The following table gives calculated values for the mean nearest-neighbour distance and electron affinity of 15 films with (10-10) faces. All values come from PBE calculations performed in GPAW.

```
crystal          crystal structure                     film  mean nearest-neighbour distance (Å)  electron affinity (eV)
CdTe(10-10)               wurtzite                    4.0 Å                                2.786                    3.65
GaSb(10-10)               wurtzite                   15.2 Å                                2.664                    4.04
ZnTe(10-10)               wurtzite                   11.3 Å                                2.618                    3.65
CuI(10-10)                wurtzite                   14.9 Å                                2.600                    3.33
CaMgS2(10-10)                 R-3m                    5.6 Å                                2.552                    2.55
NaS(10-10)                   P-62m                   11.1 Å                                2.474                    3.51
ZnPbSeS(10-10)              P6_3mc                    3.4 Å                                2.470                    3.82
AlAs(10-10)               wurtzite                   14.0 Å                                2.453                    3.83
Hf3As2S3(10-10)              P-62m                    6.2 Å                                2.450                    3.55
GaInS3(10-10)                  R32                    3.7 Å                                2.394                    4.52
AlP(10-10)                wurtzite                   10.1 Å                                2.337                    3.86
ZnS(10-10)                  P6_3mc                   16.7 Å                                2.307                    4.02
LiCl(10-10)               wurtzite                    6.8 Å                                2.296                    1.73
Zn3CdO4(10-10)                   –  11 Å, Cd at the surface                                1.997                    4.65
NbGaC2(10-10)               P6_3mc                    8.9 Å                                1.978                    3.36
```

The mean nearest-neighbour distance is largest for CdTe(10-10), with 2.786 Å, and smallest for NbGaC2(10-10), with 1.978 Å. No clear relation between the mean nearest-neighbour distance and the electron affinity appears in this table.